## Results for crystals that contain arsenic: minimum optical phonon frequency and minimum direct gap

The table lists the minimum optical phonon frequency and minimum direct gap of 7 crystals that contain arsenic. All values were calculated with PBEsol in VASP.

| crystal | min. optical phonon at Γ (cm⁻¹) | minimum direct gap (eV) |
|---|---|---|
| AlInSbAs (Pmm2) | 54 | 0.178 |
| AlAs (Pa-3) | 81 | 0.338 |
| Al2Ga2As3P (P-4m2) | 70 | 1.113 |
| B4AsP3 (I-42m) | 252 | 1.246 |
| NaHgAs3O6 (R3) | 54 | 1.789 |
| Ga3In2As4P (I-4m2) | 48 | 0.152 |
| Li2Be2SbAs (P-6m2) | -122 | 1.379 |

NaHgAs3O6 has the largest minimum direct gap of the table, 1.789 eV. Ga3In2As4P has the smallest, 0.152 eV. The minimum direct gap and the minimum optical phonon frequency show no clear relation in this table. The mean minimum direct gap is 0.543 eV for the 3 crystals that contain aluminium. For the rest it is 1.141 eV. The phonon table lists imaginary frequencies as negative numbers. Each such entry shows that the structure is not stable in this form.